This table collects calculated values of elastic constant C12, mean nearest-neighbour distance and elastic constant C44 for 8 crystals with the cubic perovskite structure. The calculations used r2SCAN as implemented in the unnamed plane-wave code.

```
crystal  C12 (GPa)  mean nearest-neighbour distance (Å)  C44 (GPa)
AlRuO3       138.7                                 1.99     117.66
NaSbO3        66.3                                 2.11      94.54
CaNbO3        97.3                                 2.16      41.17
BaNbO3       107.9                                 2.22      85.80
HfPbO3        94.2                                 2.24      76.53
CsPbCl3        8.4                                 3.07       5.39
CsPbBr3        6.8                                 3.21       4.75
CsPbI3         4.9                                 3.43       4.19
```

The mean nearest-neighbour distance ranges from 1.99 Å for AlRuO3 to 3.43 Å for CsPbI3. The mean nearest-neighbour distance and the elastic constant C44 broadly run in opposite directions.

One exception is BaNbO3. Its mean nearest-neighbour distance of 2.22 Å exceeds the 2.16 Å of CaNbO3, but its elastic constant C44 (85.80 GPa) is higher than that of CaNbO3 (41.17 GPa). The mean nearest-neighbour distance climbs steadily in the series CsPbCl3 3.07 Å, CsPbBr3 3.21 Å, CsPbI3 3.43 Å, in which one element descends its group.